**Calculated distance to the site's neighbours and change in volume per atom of point defects in crystals that contain tungsten**

For 8 point defects in crystals that contain tungsten, the distance to the site's neighbours and change in volume per atom listed here were obtained from calculations with PBE+D3(BJ), carried out in GPAW 26.7.0.

| crystal | crystal structure | defect | mean distance to neighbours (Å) | change in volume (%) |
|---|---|---|---|---|
| WMoSe4 | P-3m1 | 12.5% Bi | 2.95 | 3.1 |
| WMo3Se2S6 | Pm | 8.33% Bi | 2.87 | 2.9 |
| WMoTeSe3 | P3m1 | In-doped, cell of 24 atoms | 2.68 | 3.4 |
| WS2 | P6_3/mmc | 25% As | 2.67 | 1.4 |
| NbWSeS3 | P3m1 | 8.33% As | 2.55 | 0.0 |
| NbWSe4 | P-3m1 | Cl-doped, cell of 36 atoms | 2.52 | −0.4 |
| WMoTeS3 | P3m1 | Fe-doped, cell of 24 atoms | 2.49 | −0.8 |
| W3SeS5 | Cm | Mo-doped, cell of 27 atoms | 2.43 | −0.1 |

At the upper end of the range in distance to the site's neighbours stands WMoSe4 with 12.5% Bi, with 2.95 Å. At the lower end stands Mo-doped W3SeS5, with 2.43 Å. Crystals with a larger change in volume per atom tend, on the whole, to have a larger distance to the site's neighbours as well. Compare In-doped WMoTeSe3 and WMoSe4 with 12.5% Bi: the change in volume per atom is larger for In-doped WMoTeSe3 (3.4 % against 3.1 %), whereas the distance to the site's neighbours of In-doped WMoTeSe3 is smaller (2.68 Å against 2.95 Å). This does not follow the tendency. The 4 crystals that contain molybdenum have a mean distance to the site's neighbours of 2.75 Å, while the remaining crystals have a mean of 2.54 Å.